The table covers 11 crystals that contain arsenic. Their formation energy, density, minimum direct gap and volume per atom were obtained from calculations with PBEsol in Quantum ESPRESSO.

\begin{tabular}{lrrrrr}
\hline
crystal & structure & formation energy (eV/atom) & density (g/cm³) & minimum direct gap (eV) & volume per atom (Å³) \\
\hline
K4CdAs2 & R-3m & -0.40 & 2.7 & 0.8 & 37.12 \\
Al2AsP & R3m & -0.50 & 3.1 & 2.1 & 21.60 \\
Al3As2P & P6\_3mc & -0.47 & 3.3 & 1.8 & 22.04 \\
Al4As3P & P-43m & -0.47 & 3.4 & 1.2 & 22.25 \\
Al2In4AsP5 & Pmm2 & -0.31 & 4.3 & 1.0 & 23.98 \\
Ga2AsP & P-4m2 & -0.35 & 4.8 & 1.0 & 21.33 \\
AlGa2SbAs2 & Imm2 & -0.24 & 4.9 & 0.4 & 24.69 \\
AlIn3As3P & Pm & -0.26 & 5.0 & 0.3 & 26.00 \\
AlGa2InAs4 & P-42m & -0.30 & 5.0 & 0.4 & 23.96 \\
Ga6As5P & Cm & -0.33 & 5.1 & 0.6 & 22.24 \\
OsAs2 & Pnnm & -0.22 & 11.1 & 0.9 & 16.89 \\
\hline
\end{tabular}

Of all entries, the formation energy is highest for OsAs2, at -0.22 eV/atom, and lowest for Al2AsP, at -0.50 eV/atom. Across the table, density and formation energy largely rise together.

The trend does not hold for Ga6As5P compared with AlGa2SbAs2. With a density of 5.1 g/cm³ against 4.9 g/cm³, Ga6As5P still has the lower formation energy, -0.33 eV/atom against -0.24 eV/atom. Averaged over the 7 crystals that contain phosphorus, the formation energy is -0.38 eV/atom, against -0.29 eV/atom for the rest.